The table lists the net spin moment per atom and work function of 13 films that contain aluminium, calculated with r2SCAN in the unnamed plane-wave code. The crystal structures had been relaxed with PBE before these calculations.

```
crystal              crystal structure                     film  net moment per atom (μB)  work function (eV)
MnAlNiSi(110)                    F-43m                    4.0 Å                     0.848               4.585
Al2Fe3Ni5(101)                       –  10 Å, Al at the surface                     1.117               4.735
Mn2AlAs(100)                      P2_1                    4.7 Å                     1.652               4.222
Al3Co3Ni2Pt2(11-20)                  –   8 Å, Co at the surface                     0.659               4.479
Mn4Al2PbSb(100)                      –  10 Å, Pb at the surface                     1.612               4.199
Hf5Mn2Al3(11-20)                     –   8 Å, Mn at the surface                     0.561               3.274
Mn4Al6Co5Ni5(110)                    –  10 Å, Mn at the surface                     1.054               4.680
Mn2AlSb(001)                      P2_1                   14.8 Å                     1.528               4.186
Mn4Al2BiSb(100)                      –  10 Å, Bi at the surface                     1.607               4.054
Mn2AlGa(110)                      Pmmm                    6.5 Å                     1.664               4.650
AlFeCo2(110)                         –   8 Å, Al at the surface                     1.411               4.678
TiAl5Co(001)                         –  13 Å, Ti at the surface                     0.077               3.400
Mn4Al2SbAs(100)                      –  10 Å, As at the surface                     1.576               4.173
```

The largest net spin moment per atom in the table belongs to Mn2AlGa(110) (1.664 μB), the smallest to TiAl5Co(001) (0.077 μB). There is no obvious connection here between the work function and the net spin moment per atom. Taking the 4 crystals that contain antimony as a group, their mean net spin moment per atom is 1.581 μB. The remaining crystals average 1.005 μB.